Calculations with PBEsol in VASP yield the mean nearest-neighbour distance and band gap of 7 crystals of space group F-43m that contain oxygen, which the table collects.

```json
[
  {"crystal": "Rb2AlGaO4", "mean nearest-neighbour distance (Å)": 2.16, "band gap (eV)": 3.01},
  {"crystal": "SrCaZrVO6", "mean nearest-neighbour distance (Å)": 2.09, "band gap (eV)": 0.00},
  {"crystal": "NaLaTaAlO6", "mean nearest-neighbour distance (Å)": 2.06, "band gap (eV)": 3.27},
  {"crystal": "BaSrZrNbO6", "mean nearest-neighbour distance (Å)": 2.20, "band gap (eV)": 0.00},
  {"crystal": "Al4FeHgO8", "mean nearest-neighbour distance (Å)": 1.95, "band gap (eV)": 0.00},
  {"crystal": "MgTi4CoO8", "mean nearest-neighbour distance (Å)": 1.96, "band gap (eV)": 0.00},
  {"crystal": "MgZnCo4O8", "mean nearest-neighbour distance (Å)": 1.91, "band gap (eV)": 0.63}
]
```

With 2.20 Å, BaSrZrNbO6 has the largest mean nearest-neighbour distance of all, while the mean nearest-neighbour distance of MgZnCo4O8, 1.91 Å, is the smallest in the table. Knowing the band gap of a crystal here says little about its mean nearest-neighbour distance.